This table lists the density and mean nearest-neighbour distance of 9 crystals that contain barium, which I calculated with PBE in SIESTA. Note on the mean atomic mass: it is derived from the formula, not from the calculations.

| crystal | structure | density (g/cm³) | mean atomic mass (u) | mean nearest-neighbour distance (Å) |
|---|---|---|---|---|
| Ba2LaVO6 | I4/m | 6.00 | 56.1 | 2.1429 |
| Ba2FeSnO6 | Pmmm | 6.53 | 54.5 | 2.1494 |
| BaTiO3 | P6_3/mmc | 5.13 | 46.6 | 2.1721 |
| BaCaF4 | R-3m | 4.15 | 42.2 | 2.4366 |
| BaNiS2 | P4/nmm | 4.98 | 65.0 | 2.5182 |
| BaZrSi2Ge2 | Imm2 | 5.21 | 71.7 | 2.6349 |
| BaNiPdAs2 | P2/m | 7.01 | 90.5 | 2.6478 |
| BaSi2 | P4_132 | 4.13 | 64.5 | 2.7802 |
| BaSn5 | P6/mmm | 6.07 | 121.8 | 3.3666 |

I find the largest mean nearest-neighbour distance for BaSn5 (3.3666 Å) and the smallest mean nearest-neighbour distance for Ba2LaVO6 (2.1429 Å). On the whole, a higher mean atomic mass goes with a larger mean nearest-neighbour distance in this table. Ba2LaVO6 has a higher mean atomic mass than BaCaF4 (56.1 u against 42.2 u), yet its mean nearest-neighbour distance is smaller (2.1429 Å against 2.4366 Å). I see the same kind of exception for BaZrSi2Ge2 and BaSi2. With 71.7 u, BaZrSi2Ge2 has a higher mean atomic mass than BaSi2 with 64.5 u, but its mean nearest-neighbour distance of 2.6349 Å is smaller than the 2.7802 Å of BaSi2.